### A comparison of volume per atom and net spin moment per atom across crystals of space group R3

The following table gives calculated values of volume per atom and net spin moment per atom for 10 crystals of space group R3. All values were obtained with PBEsol in VASP 6.6.1.

```
crystal     volume per atom (Å³)  net moment per atom (μB)
AlFe2SbO6                  10.51                     0.000
ZrMn2GeO6                  10.89                     0.000
ScTiGa2O6                  10.45                     0.099
Co3RuSi3Ge                 11.55                     0.110
Ti2AlBiO6                  11.00                     0.144
CoSnBi2O6                  13.07                     0.300
GaFeSb2O6                  12.45                     0.500
Zr2CoNiO6                  11.21                     0.500
V3Al3As8                   24.32                     0.571
V3Al3P8                    21.07                     0.571
```

A larger volume per atom is, for the most part, accompanied by a larger net spin moment per atom. ZrMn2GeO6 departs from this trend. Its volume per atom is larger than that of ScTiGa2O6 (10.89 Å³ against 10.45 Å³), yet its net spin moment per atom is smaller (0.000 μB against 0.099 μB). A similar volume per atom does not guarantee a similar net spin moment per atom: Ti2AlBiO6 and Zr2CoNiO6, at 11.00 Å³ and 11.21 Å³, have a net spin moment per atom of 0.144 μB and 0.500 μB respectively.